## Table of volume per atom and density for crystals of three elements

For 8 crystals of three elements, we calculated the volume per atom and density with SevenNet-0, using SevenNet, and gathered the results in the table. One property here is not a result of the calculations at all: the mean atomic mass follows from the formula alone.

| crystal | structure | volume per atom (Å³) | mean atomic mass (u) | density (g/cm³) |
|---|---|---|---|---|
| KB2C6 | Amm2 | 14.1 | 14.75 | 1.740 |
| MgCN2 | R-3m | 11.2 | 16.08 | 2.385 |
| KNbO3 | C2/m | 16.3 | 36.00 | 3.664 |
| Ga3NO3 | P6_3/m | 13.5 | 38.74 | 4.760 |
| GaAgO2 | P6_3/mmc | 12.6 | 52.40 | 6.933 |
| La4As2O3 | P-6m2 | 22.8 | 83.72 | 6.092 |
| Ni3Bi2S2 | C2/m | 18.5 | 94.02 | 8.446 |
| BaHgPb | C2/m | 34.9 | 181.71 | 8.650 |

- There is a clear tendency here for a higher mean atomic mass to come with a larger volume per atom.
- Not every crystal fits. GaAgO2 has a mean atomic mass of 52.40 u and KB2C6 one of 14.75 u, so the mean atomic mass of GaAgO2 is higher. Yet the volume per atom of GaAgO2 is smaller: 12.6 Å³ against 14.1 Å³.
- BaHgPb has the largest volume per atom in the table, at 34.9 Å³, and MgCN2 the smallest, at 11.2 Å³.